**Data brief on crystals of space group Pmmn: densities of states near the Fermi level**

This brief covers 7 crystals of space group Pmmn. The densities of states near the Fermi level in the table come from my LDA calculations in SIESTA. The crystal structures were relaxed beforehand with PBEsol. The mean atomic mass needs no calculation. It is fixed by the formula.

```
crystal  DOS within 0.2 eV of the Fermi level (states/eV per atom)  mean atomic mass (u)
Hf2CN                                                        0.188                  95.7
Cu3Sn                                                        0.260                  77.3
NiSi                                                         0.273                  43.4
GaInP2                                                       0.479                  61.6
FeNi                                                         0.939                  57.3
CoPd                                                         1.128                  82.7
Ni3Pd                                                        1.939                  70.6
```

- Ni3Pd has the highest density of states near the Fermi level here (1.939 states/eV per atom), while Hf2CN has the lowest (0.188 states/eV per atom).
- There is no evident trend connecting the mean atomic mass with the density of states near the Fermi level in these data.
- Mean density of states near the Fermi level: 1.050 states/eV per atom for the 3 crystals that contain nickel, 0.514 states/eV per atom for all others.